The table lists the longitudinal speed of sound, formation energy and shear modulus of 9 crystals that contain zinc, all calculated with PBEsol in VASP.

| crystal | structure | longitudinal speed of sound (km/s) | formation energy (eV/atom) | shear modulus (GPa) |
|---|---|---|---|---|
| Mg2ZnCdO4 | Pm | 5.99 | -1.964 | 35 |
| MgZn3Cd2O6 | P31m | 5.39 | -1.513 | 31 |
| ZnBeS2 | P3m1 | 6.48 | -0.905 | 44 |
| Zn2HgS3 | P3m1 | 4.32 | -0.566 | 26 |
| ZnPt | P4/mmm | 4.43 | -0.562 | 73 |
| Mg2ZnC3N6 | C2/m | 6.95 | -0.483 | 27 |
| ZnTe | wurtzite | 3.78 | -0.395 | 24 |
| Zn2CdHgTe4 | P-42m | 3.31 | -0.319 | 18 |
| ZnSn3Te4 | Pm-3m | 3.60 | -0.220 | 28 |

There is a tendency for the longitudinal speed of sound to be lower in crystals whose formation energy is higher. Mg2ZnC3N6 and MgZn3Cd2O6 go against the tendency. With -0.483 eV/atom against -1.513 eV/atom, the formation energy of Mg2ZnC3N6 is higher, while its longitudinal speed of sound, 6.95 km/s, is higher than that of MgZn3Cd2O6, 5.39 km/s. Averaged over the 3 crystals that contain magnesium, the formation energy is -1.320 eV/atom. For the remaining crystals it is -0.494 eV/atom.